### Band gaps of crystals of space group Fm-3m that contain oxygen

The table lists the band gaps of 11 crystals of space group Fm-3m that contain oxygen, calculated with PBE0@PBE in GPAW 26.7.0. Relaxation of the structures was done earlier with r2SCAN, not with the method used here. Mean atomic mass is fixed by the formula and is not a result of the calculations.

| crystal | mean atomic mass (u) | band gap (eV) |
|---|---|---|
| Ca2TaBiO6 | 57 | 3.62 |
| ZrSnPb2O6 | 72 | 4.35 |
| Ba2CaMoO6 | 51 | 4.63 |
| Sr2HfPbO6 | 66 | 5.01 |
| BaZr2PbO6 | 62 | 5.18 |
| BaSrZr2O6 | 50 | 5.83 |
| BaCaZr2O6 | 46 | 5.84 |
| Ba2YTaO6 | 64 | 5.92 |
| BaSrHf2O6 | 68 | 6.16 |
| Sr2ZrSnO6 | 48 | 6.64 |
| Ba2ZrSnO6 | 58 | 6.68 |

No clear trend connects band gap with mean atomic mass in this table.